### Calculated estimated Vickers hardness and Debye temperature of crystals of two elements

The table below lists the estimated Vickers hardness and Debye temperature of 8 crystals of two elements. All values were calculated with optB88-vdW in VASP.

| crystal | structure | estimated Vickers hardness (GPa) | elastic Debye temperature (K) |
|---|---|---|---|
| BN | wurtzite | 58.2 | 1897.78 |
| SiC | wurtzite | 28.4 | 1151.68 |
| SiGe | wurtzite | 8.4 | 448.89 |
| SiSn | wurtzite | 5.5 | 313.42 |
| InP | zinc blende | 4.6 | 286.00 |
| InP | wurtzite | 4.5 | 284.67 |
| GaSb | zinc blende | 4.2 | 243.11 |
| InSb | zinc blende | 2.8 | 185.09 |

For BN, the Debye temperature is highest in the table, at 1897.78 K. For InSb, it is lowest, at 185.09 K. Without exception, each crystal takes the same place in the order by Debye temperature as in the order by estimated Vickers hardness. If only the 3 crystals that have the zinc-blende structure are considered, a mean Debye temperature of 238.07 K is obtained, compared with 819.29 K for the remaining crystals.